**Maximum shift of a host atom, defect formation energy, outward shift of the neighbours and density of states near the Fermi level for point defects in crystals that contain aluminium**

Below are maximum shift of a host atom, defect formation energy, outward shift of the neighbours and density of states near the Fermi level of 8 point defects in crystals that contain aluminium, all computed with LDA in GPAW.

```
crystal      crystal structure                                                             defect  max. shift of a host atom (Å)  defect formation energy (eV)  mean outward shift of neighbours (Å)  DOS within 0.4 eV of the Fermi level (states/eV per atom)
AlGa3Sb2As2               P3m1                         Sb vacancy (site 2 of 2), cell of 31 atoms                           0.54                         2.294                                 -0.29                                                        0.1
TiAlWC                   P-3m1                                        W vacancy, cell of 31 atoms                           0.09                         1.132                                 -0.09                                                        0.3
AlAg                   WC type                                       Al vacancy, cell of 35 atoms                           0.07                         0.170                                 -0.04                                                        0.2
Al2CoCu                 P4/mmm                                Co-on-Al antisite, cell of 32 atoms                           0.08                         1.264                                 -0.02                                                        0.5
Ti4TaNb2Al9               Pmmm                  Al-on-Ti antisite (site 2 of 4), cell of 32 atoms                           0.09                         0.211                                 -0.01                                                        0.6
TiNbAl6                   C2/m  Ti-on-Al antisite (next to 8 Al, 3 Nb and 1 Ti), cell of 24 atoms                           0.03                         0.939                                 -0.01                                                        0.4
NbAlRu2                Heusler                                       Nb vacancy, cell of 31 atoms                           0.05                         4.628                                  0.00                                                        0.4
TiNbAlC                  P-3m1                                Nb-on-Ti antisite, cell of 32 atoms                           0.03                         0.196                                  0.02                                                        0.3
```

For the 4 crystals that contain niobium, the mean maximum shift of a host atom comes to 0.05 Å. The remaining crystals give 0.20 Å. A larger maximum shift of a host atom tends to go with a smaller outward shift of the neighbours. The Al-on-Ti antisite in Ti4TaNb2Al9 and the Al vacancy in AlAg break the pattern. The maximum shift of a host atom of the Al-on-Ti antisite in Ti4TaNb2Al9 is larger (0.09 Å against 0.07 Å), but its outward shift of the neighbours is larger (-0.01 Å against -0.04 Å).